**Calculated maximum zone-centre phonon frequency without LO shift and density of crystals that contain platinum**

For this exercise I calculated the maximum zone-centre phonon frequency without LO shift and density of 12 crystals that contain platinum with PET-OMAD-S, running UPET 0.3.1, and collected the results in the table below.

```
crystal     structure  max. phonon at Γ, no LO shift (cm⁻¹)  density (g/cm³)
Pt5Mo           P-62m                                   192           19.878
Pt3Si2          P-3m1                                   339           13.566
Zn3Pt4Si3        P2/m                                   387           11.468
ZnCdPt2        P4/mmm                                   210           15.426
ZrPtSn2Se8       C2/m                                   231            6.426
Cs2PtGe2        P-3m1                                   392            4.593
HfPt2          I4/mmm                                   155           18.749
Ti2AlPt2As     Pmn2_1                                   421           10.558
ZrPt             Cmcm                                   189           12.729
ZnAgPt6        P4/mmm                                   199           18.733
In2Cd3Pt3        Pmm2                                   183           13.427
AlAg2Pt2As       P4mm                                   335           11.651
```

The density ranges from 4.593 g/cm³ for Cs2PtGe2 up to 19.878 g/cm³ for Pt5Mo. Crystals with a higher maximum zone-centre phonon frequency without LO shift mostly have a lower density.

There are exceptions, such as ZnCdPt2 and ZrPt: ZnCdPt2 has the higher maximum zone-centre phonon frequency without LO shift (210 cm⁻¹ against 189 cm⁻¹), yet its density is higher (15.426 g/cm³ against 12.729 g/cm³). Compare Pt5Mo and ZrPt: almost equal in maximum zone-centre phonon frequency without LO shift, at 192 cm⁻¹ and 189 cm⁻¹, yet far apart in density, at 19.878 g/cm³ and 12.729 g/cm³.